Log entry: electron affinity, ionisation energy and minimum direct gap of films that contain aluminium

For 8 films that contain aluminium I ran HSE03 calculations in VASP 6.6.1 to get the electron affinity, ionisation energy and minimum direct gap. The values are in the table. The structures are not relaxed at this level. I took them from a PBE relaxation done beforehand.

<table>
<tr><th>crystal</th><th>crystal structure</th><th>film</th><th>electron affinity (eV)</th><th>ionisation energy (eV)</th><th>minimum direct gap (eV)</th></tr>
<tr><td>AlN(110)</td><td>zinc blende</td><td>6.2 Å</td><td>3.0</td><td>6.5</td><td>3.63</td></tr>
<tr><td>AlAgSeS(010)</td><td>Cc</td><td>12.5 Å</td><td>3.9</td><td>6.3</td><td>2.58</td></tr>
<tr><td>AlAs(10-10)</td><td>wurtzite</td><td>3.5 Å</td><td>3.0</td><td>6.0</td><td>3.00</td></tr>
<tr><td>AlBN2(11-20)</td><td>R3m</td><td>5.7 Å</td><td>2.5</td><td>5.9</td><td>3.47</td></tr>
<tr><td>AlInP2(11-20)</td><td>–</td><td>8 Å, P at the surface</td><td>3.9</td><td>5.9</td><td>2.32</td></tr>
<tr><td>Al2AsP(11-20)</td><td>R3m</td><td>9.9 Å</td><td>4.5</td><td>5.8</td><td>1.67</td></tr>
<tr><td>AlGa2SbP2(11-20)</td><td>P3m1</td><td>6.1 Å</td><td>4.7</td><td>5.4</td><td>0.73</td></tr>
<tr><td>AlInSbAs(11-20)</td><td>R3m</td><td>6.6 Å</td><td>4.5</td><td>5.2</td><td>0.91</td></tr>
</table>

Of all rows, AlGa2SbP2(11-20) shows the largest electron affinity, at 4.7 eV. The smallest electron affinity belongs to AlBN2(11-20), at 2.5 eV. On the whole the minimum direct gap falls as the electron affinity rises, with some exceptions. I note AlN(110) as an exception. Against AlBN2(11-20), it has the larger electron affinity (3.0 eV against 2.5 eV), while its minimum direct gap is larger (3.63 eV against 3.47 eV).